### Calculated bulk modulus, Debye temperature and longitudinal speed of sound for crystals that contain scandium

This memo reports bulk modulus, Debye temperature and longitudinal speed of sound for 11 crystals that contain scandium. All values come from PET-MAD-S 1.6 calculations in UPET 0.3.1.

```
crystal             bulk modulus (GPa)  elastic Debye temperature (K)  longitudinal speed of sound (km/s)
LaSc2S4Cl (P4/mmm)                56.5                          264.0                                5.27
Y2ScZn8In (Pmm2)                  72.5                          308.0                                4.40
Sc4AsN3 (Cm)                      80.9                          346.9                                5.66
CuScO2 (R-3m)                    145.4                          479.9                                6.83
Na2LiSc3N3Cl3 (Cm)                64.3                          509.9                                6.42
Sc5GaN6 (P-6m2)                  158.9                          589.8                                7.90
YSc3InN5 (Cm)                    176.4                          678.5                                7.88
Sc3InN4 (Pmmm)                   192.8                          731.3                                8.32
YSc2N3 (P-3m1)                   171.6                          765.0                                8.58
Sc3BN4 (I4/mmm)                  190.8                          842.7                                9.47
ScAlGaN3 (I4mm)                  224.3                          855.5                                9.16
```

In general, where the longitudinal speed of sound is higher, the Debye temperature is higher too. One exception is LaSc2S4Cl compared with Y2ScZn8In. Its longitudinal speed of sound is higher (5.27 km/s against 4.40 km/s), while its Debye temperature is lower (264.0 K against 308.0 K). The longitudinal speed of sound ranges from 4.40 km/s for Y2ScZn8In up to 9.47 km/s for Sc3BN4.